**Table of transverse speed of sound, longitudinal speed of sound, Poisson's ratio and estimated Vickers hardness for crystals of space group Imm2**

Listed here are the transverse speed of sound, longitudinal speed of sound, Poisson's ratio and estimated Vickers hardness of 9 crystals of space group Imm2. Each value was computed with PBEsol in VASP.

| crystal | transverse speed of sound (km/s) | longitudinal speed of sound (km/s) | Poisson's ratio | estimated Vickers hardness (GPa) |
|---|---|---|---|---|
| AlIn2AsN2 | 2.852 | 5.4 | 0.3110 | 7.13 |
| Ga5As4P | 2.976 | 5.1 | 0.2413 | 6.82 |
| Al3PN2 | 5.168 | 9.2 | 0.2700 | 11.95 |
| B7As2P3N2 | 6.226 | 9.9 | 0.1766 | 23.18 |
| Ga2InAs3 | 2.571 | 4.5 | 0.2622 | 5.42 |
| Al3In2As3P2 | 2.930 | 5.3 | 0.2827 | 5.40 |
| B3SbAsP | 4.789 | 7.6 | 0.1655 | 17.52 |
| Al5SbAs2P2 | 3.380 | 6.1 | 0.2754 | 5.82 |
| Ga2InP3 | 3.176 | 5.6 | 0.2597 | 6.74 |

At 9.9 km/s, the longitudinal speed of sound of B7As2P3N2 is the highest here. The longitudinal speed of sound of Ga2InAs3, 4.5 km/s, is the lowest. Crystals with a higher longitudinal speed of sound mostly have a higher transverse speed of sound too.

One exception is AlIn2AsN2 against Ga5As4P. AlIn2AsN2 has the higher longitudinal speed of sound (5.4 km/s against 5.1 km/s), but its transverse speed of sound is lower: 2.852 km/s against 2.976 km/s. The table can be split by whether the crystals contain nitrogen. The 3 that do have a mean longitudinal speed of sound of 8.2 km/s. The others have a mean of 5.7 km/s.